Calculated Fermi velocity and bulk modulus for crystals with the Heusler structure that contain tin

7 crystals with the Heusler structure that contain tin were calculated with PBEsol in GPAW. The table gives their Fermi velocity and bulk modulus.

```
crystal,mean Fermi velocity (×10⁵ m/s),bulk modulus (GPa)
TiNi2Sn,3.14,176.6
HfNi2Sn,4.03,173.1
MgNi2Sn,6.58,130.8
LiPd2Sn,8.63,125.3
LiAg2Sn,12.16,76.0
Li2AgSn,10.80,48.4
Li2CdSn,9.51,41.4
```

The Fermi velocity ranges from 3.14 ×10⁵ m/s for TiNi2Sn to 12.16 ×10⁵ m/s for LiAg2Sn. As a rule, the entries with higher Fermi velocities show lower bulk moduli. LiAg2Sn and Li2CdSn go against this: LiAg2Sn has the higher Fermi velocity (12.16 ×10⁵ m/s against 9.51 ×10⁵ m/s), yet its bulk modulus is higher, 76.0 GPa against 41.4 GPa. Mean Fermi velocity: 4.58 ×10⁵ m/s for the 3 entries that contain nickel, 10.28 ×10⁵ m/s for the rest.